Below are birefringence and lattice parameter a for 7 crystals of space group P312 that contain oxygen. These are calculated values, obtained with PBE in VASP.

\begin{tabular}{lrr}
\hline
crystal & birefringence, extraordinary less ordinary index & a (Å) \\
\hline
LaTiSbO6 & -0.20 & 5.2733 \\
LaTiTaO6 & -0.25 & 5.2510 \\
BaNbAsO6 & -0.32 & 5.2233 \\
SrNbAsO6 & -0.38 & 5.1886 \\
PbSbAsO6 & -0.04 & 5.1864 \\
CaNbAsO6 & -0.41 & 5.1486 \\
LaTiAsO6 & -0.20 & 5.0973 \\
\hline
\end{tabular}

The largest lattice parameter a is found for LaTiSbO6, with 5.2733 Å. The smallest is found for LaTiAsO6, with 5.0973 Å. In this table the birefringence and the lattice parameter a show no clear relation. Consider CaNbAsO6 5.1486 Å, SrNbAsO6 5.1886 Å, BaNbAsO6 5.2233 Å. Only one element differs, moving down a group, and the lattice parameter a rises throughout.